**Shear modulus and elastic constant C13 computed for crystals of three elements**

Here are 13 crystals of three elements with their shear modulus and elastic constant C13. The values were calculated with SevenNet-l3i5+D3(BJ), using SevenNet.

| crystal | shear modulus (GPa) | C13 (GPa) |
|---|---|---|
| Si5PbC6 (P3m1) | 101.14 | 110.68 |
| In2AsP (P-4m2) | 27.98 | 45.77 |
| CaMg2N2 (P-3m1) | 75.47 | 60.44 |
| Al5As3P2 (R3m) | 34.51 | 51.14 |
| AgInTe2 (I-42d) | 9.56 | 34.97 |
| Zr2Se3S (P3m1) | 21.93 | 18.23 |
| Sc3InO6 (R3) | 71.12 | 117.62 |
| Nb2Mo2O11 (R-3m) | 23.02 | 24.76 |
| Sr2I3Br (P3m1) | 5.48 | 8.75 |
| TiSnS4 (P-3m1) | 28.02 | 18.86 |
| AlIn3P4 (P3m1) | 33.46 | 37.65 |
| HfSi5N8 (R-3m) | 180.27 | 166.41 |
| CaMg2As2 (P-3m1) | 32.48 | 37.31 |

Of the crystals in the table, HfSi5N8 has the highest elastic constant C13 (166.41 GPa) and Sr2I3Br the lowest elastic constant C13 (8.75 GPa). There is a tendency for a higher elastic constant C13 to go with a higher shear modulus. It is a tendency, not a strict rule.

The tendency does not hold for In2AsP and CaMg2As2. Although In2AsP has a higher elastic constant C13 (45.77 GPa against 37.31 GPa), its shear modulus (27.98 GPa) is lower than that of CaMg2As2 (32.48 GPa). AgInTe2 and TiSnS4 go against the trend as well. The elastic constant C13 of AgInTe2 is higher (34.97 GPa compared with 18.86 GPa), but its shear modulus (9.56 GPa) is lower than that of TiSnS4 (28.02 GPa).